Mean nearest-neighbour distance, formation energy and band gap of crystals that contain selenium

Below are the mean nearest-neighbour distance, formation energy and band gap for 15 crystals that contain selenium. All values were calculated with PBEsol+D3(BJ) using SIESTA 5.4.2.

| crystal | mean nearest-neighbour distance (Å) | formation energy (eV/atom) | band gap (eV) |
|---|---|---|---|
| Zn5SeS4 (I-4m2) | 2.329 | −0.77 | 2.14 |
| Ga2SeS (Cm) | 2.376 | −0.66 | 1.11 |
| Zn3HgSe2S2 (Pmm2) | 2.383 | −0.55 | 0.86 |
| Ga2SeS (R3m) | 2.401 | −0.64 | 1.10 |
| Zn2Cu4GeSnSe8 (C2) | 2.403 | −0.19 | 0.00 |
| CdCu2SnSe4 (I-4) | 2.442 | −0.19 | 0.00 |
| MgZnSe2 (P6_3mc) | 2.473 | −0.84 | 1.83 |
| ZnHgSe2 (P-4m2) | 2.499 | −0.32 | 0.21 |
| Cd4SeS3 (Cm) | 2.525 | −0.62 | 1.09 |
| Zn2HgTe2Se (I-4m2) | 2.588 | −0.18 | 0.38 |
| Cd4Te2SeS (Cm) | 2.617 | −0.37 | 0.58 |
| Na4Mg2SeS3 (Fmm2) | 2.619 | −1.21 | 2.75 |
| Mg2HgTe2Se (I-4m2) | 2.686 | −0.63 | 1.01 |
| Bi4AsSe4Br (C2/m) | 2.889 | −0.36 | 0.00 |
| Ca4TeSe3 (Pm-3m) | 2.957 | −2.07 | 1.80 |

MgZnSe2 and Ca4TeSe3 have nearly the same band gap (1.83 eV and 1.80 eV), but clearly different values of formation energy: −0.84 eV/atom and −2.07 eV/atom. In most cases, a crystal with a larger band gap has a lower formation energy. The tendency does not hold for Zn2HgTe2Se and Bi4AsSe4Br: Zn2HgTe2Se has the larger band gap, 0.38 eV against 0.00 eV, but a higher formation energy, −0.18 eV/atom against −0.36 eV/atom. A mean band gap of 1.86 eV is found for the 3 crystals that contain magnesium, and one of 0.77 eV for the others.